Crystals that contain indium: band gap, effective electron mass and effective hole mass

The following data cover 12 crystals that contain indium. Their band gap, effective electron mass and effective hole mass were calculated with PBEsol, using VASP 6.6.1.

```
crystal,structure,band gap (eV),electron mass (mₑ),hole mass (mₑ)
SrLiIn3P4,P-43m,0.4,0.05,0.169
Ga3InN4,I-42m,1.0,0.11,0.265
ZnIn2Se3S,Cm,0.9,0.12,0.277
LaInSe3,Pnma,0.9,0.34,0.347
Y2ScInN4,I-4m2,0.7,0.29,0.418
Li2AlInSe4,I-4,2.2,0.25,0.526
InB2N3,Cmc2_1,2.5,0.77,0.794
ScAl4InN6,P3m1,1.6,0.37,0.800
AlInBN3,P2_1,2.3,0.37,0.945
InB5N6,P31m,4.3,0.96,0.964
InBiC3N6,R3c,2.6,1.28,2.418
ScGa2In3Cu6O12,P-31m,0.6,0.50,2.423
```

- The largest effective electron mass in the table belongs to InBiC3N6, at 1.28 mₑ, and the smallest to SrLiIn3P4, at 0.05 mₑ.
- Where the effective electron mass is larger, the effective hole mass is generally larger too.
- Compare LaInSe3 with Li2AlInSe4: the effective electron mass is 0.34 mₑ for LaInSe3 and 0.25 mₑ for Li2AlInSe4, so larger for LaInSe3, whereas the effective hole mass of LaInSe3, 0.347 mₑ, is smaller than that of Li2AlInSe4, 0.526 mₑ.
- Averaged over the 7 crystals that contain nitrogen, the effective electron mass is 0.59 mₑ. For the others the mean is 0.25 mₑ.